**Crystals of two elements: formation energy, density and volume per atom**

Below are formation energy, density and volume per atom for 18 crystals of two elements. The values come from SevenNet-0 calculations run in SevenNet. The formula alone gives the mean atomic mass. It is not an output of the calculations.

```
crystal	formation energy (eV/atom)	mean atomic mass (u)	density (g/cm³)	volume per atom (Å³)
MoN (P6_3mc)	-0.4796	55.0	8.914	10.241
GeC (P3m1)	0.4071	42.3	5.767	12.185
LuNi5 (P6/mmm)	-0.3479	78.1	9.829	13.189
CoIr2 (CdI2 type)	0.0180	147.8	18.394	13.342
FeMo2 (Fmmm)	-0.0580	82.6	9.612	14.267
Nb7Ni6 (R-3m)	-0.2043	77.1	8.700	14.719
PdSi2 (I4/mcm)	-0.1788	54.2	6.023	14.941
LiAu (CsCl type)	-0.5227	102.0	10.971	15.431
Al4Cd (R-3m)	0.0508	44.1	4.080	17.938
AgAu2 (CdI2 type)	-0.0354	167.3	15.334	18.114
LaN (P6_3/mmc)	-1.3933	76.5	6.028	21.062
Pt2Sn3 (P6_3/mmc)	-0.5324	149.3	11.069	22.392
Rh3Te4 (C2/m)	-0.4034	117.0	8.619	22.544
MgZr3 (Pm-3n)	0.0519	74.5	5.452	22.691
Y3O (P6_322)	-1.4177	70.7	5.104	22.997
In2Ag (I4/mmm)	-0.0232	112.5	8.072	23.142
MnBi (NiAs type)	0.1996	132.0	9.450	23.188
Ge5Sn (C2/m)	0.0243	80.3	5.165	25.817
```

18.394 g/cm³ for CoIr2 is the highest density listed. The lowest is 4.080 g/cm³, for Al4Cd. Mostly, the mean atomic mass is higher in crystals whose density is higher. Against the trend, MoN has a higher density than Ge5Sn, 8.914 g/cm³ against 5.165 g/cm³, and a mean atomic mass that is lower, 55.0 u against 80.3 u. Volume per atom decides it. For Ge5Sn it is 25.817 Å³, for MoN only 10.241 Å³. Because density is mean atomic mass over volume per atom, Ge5Sn ends up less dense than MoN in spite of its heavier atoms.